Below you will find 9 crystals of space group P4/mmm, together with their mean nearest-neighbour distance and density. These numbers were calculated using SIESTA and BLYP. Bear in mind that the mean atomic mass needs no calculation of this kind, since it comes straight from the formula.

| crystal | mean atomic mass (u) | mean nearest-neighbour distance (Å) | density (g/cm³) |
|---|---|---|---|
| HfIr | 185 | 2.88 | 16.87 |
| RhIr | 148 | 2.77 | 16.31 |
| VIr | 122 | 2.71 | 13.97 |
| La2ZnPt | 135 | 3.25 | 8.30 |
| La2ZnRh | 112 | 3.21 | 7.05 |
| Ba2NbSnO6 | 58 | 2.26 | 6.15 |
| BaCaZr2O6 | 46 | 2.27 | 4.99 |
| YSc2As3 | 67 | 2.80 | 4.83 |
| YSc2N3 | 37 | 2.29 | 4.65 |

- Broadly speaking, where the mean atomic mass is higher, the mean nearest-neighbour distance is larger as well.
- Compare RhIr with La2ZnRh. Although RhIr has the higher mean atomic mass of the two (148 u and 112 u), its mean nearest-neighbour distance of 2.77 Å is smaller than the 3.21 Å of La2ZnRh.
- The mean nearest-neighbour distance ranges from 2.26 Å for Ba2NbSnO6 up to 3.25 Å for La2ZnPt.